Calculated band gap and ionisation energy of films with (11-20) faces

For each of 15 films with (11-20) faces, the band gap and ionisation energy were calculated with PW91 using GPAW and are given in the table below. The geometries used here come from an earlier relaxation with PBEsol.

| crystal | crystal structure | film | band gap (eV) | ionisation energy (eV) |
|---|---|---|---|---|
| GaInSb2(11-20) | R3m | 8.9 Å | 0.7 | 4.612 |
| Al2AsP(11-20) | R3m | 5.9 Å | 0.3 | 5.343 |
| Sc5Al3In2N10(11-20) | – | 8 Å, In at the surface | 0.3 | 3.683 |
| GaInBP3(11-20) | P3m1 | 7.5 Å | 1.0 | 5.078 |
| Zn2TeSe(11-20) | R3m | 8.3 Å | 1.8 | 5.435 |
| Al2GaAsP2(11-20) | P3m1 | 7.8 Å | 1.2 | 5.518 |
| Li2HCl(11-20) | R-3m | 11.6 Å | 3.7 | 5.439 |
| AlInP2(11-20) | P3m1 | 18.0 Å | 1.3 | 5.292 |
| AlGaO3(11-20) | R-3 | 9.8 Å | 2.3 | 7.165 |
| BeO(11-20) | wurtzite | 10.8 Å | 6.0 | 7.386 |
| ZnCdHgSe3(11-20) | P3m1 | 8.4 Å | 1.2 | 5.613 |
| In3As2P(11-20) | P3m1 | 8.5 Å | 1.0 | 5.037 |
| TiSiC2(11-20) | P3m1 | 8.1 Å | 1.0 | 4.360 |
| ZnCd2Te3(11-20) | P3m1 | 6.7 Å | 1.7 | 5.244 |
| InCuO2(11-20) | R3m | 3.4 Å | 0.9 | 5.030 |

Al2GaAsP2(11-20) and Li2HCl(11-20) have nearly the same ionisation energy (5.518 eV and 5.439 eV) but clearly different band gaps (1.2 eV and 3.7 eV). Crystals with a higher ionisation energy mostly have a larger band gap as well. The tendency does not hold for Al2AsP(11-20) and TiSiC2(11-20). Although Al2AsP(11-20) has the higher ionisation energy, 5.343 eV against 4.360 eV, its band gap of 0.3 eV is smaller than the 1.0 eV of TiSiC2(11-20). Averaged over the 3 crystals that contain oxygen, the band gap is 3.1 eV. Over the remaining crystals it is 1.3 eV.